Calculated minimum direct gaps of crystals of three elements

In the table below, 15 crystals of three elements are listed together with their minimum direct gaps, which were calculated with HSE06@PBE using GPAW. Prior to these calculations, all structures were relaxed with PBEsol. The mean atomic mass is included for reference. It is obtained from the formula, not from the calculations.

<table>
<tr><th>crystal</th><th>minimum direct gap (eV)</th><th>mean atomic mass (u)</th></tr>
<tr><td>Cd4Te3Se (P-43m)</td><td>1.3</td><td>113.9</td></tr>
<tr><td>KSnP (P6_3mc)</td><td>1.6</td><td>62.9</td></tr>
<tr><td>Zr3HfS8 (I-42m)</td><td>2.0</td><td>59.1</td></tr>
<tr><td>Y4InN5 (Immm)</td><td>2.0</td><td>54.0</td></tr>
<tr><td>TaSbO5 (Pmma)</td><td>2.3</td><td>54.7</td></tr>
<tr><td>AlGa3P4 (Pmm2)</td><td>2.3</td><td>45.0</td></tr>
<tr><td>Ag3BiO3 (R3c)</td><td>2.8</td><td>82.9</td></tr>
<tr><td>ZrSn3O8 (P2)</td><td>4.2</td><td>47.9</td></tr>
<tr><td>Mg4CdO5 (Immm)</td><td>4.5</td><td>29.0</td></tr>
<tr><td>Al2SnO5 (Cmcm)</td><td>5.1</td><td>31.6</td></tr>
<tr><td>ZrSiO4 (P2_12_12)</td><td>5.2</td><td>30.6</td></tr>
<tr><td>Si5GeN8 (Cc)</td><td>5.7</td><td>23.2</td></tr>
<tr><td>Li2SeO4 (Cmcm)</td><td>5.8</td><td>22.4</td></tr>
<tr><td>Li8SnO6 (R-3)</td><td>5.8</td><td>18.0</td></tr>
<tr><td>KClO4 (I4_1/a)</td><td>7.7</td><td>23.1</td></tr>
</table>

For most entries, a larger minimum direct gap is accompanied by a lower mean atomic mass. An exception is found in Ag3BiO3 and Y4InN5: Ag3BiO3 has the larger minimum direct gap of the two (2.8 eV against 2.0 eV), yet its mean atomic mass is higher than that of Y4InN5 (82.9 u against 54.0 u). The smallest minimum direct gap is obtained for Cd4Te3Se, with 1.3 eV, and the largest for KClO4, with 7.7 eV.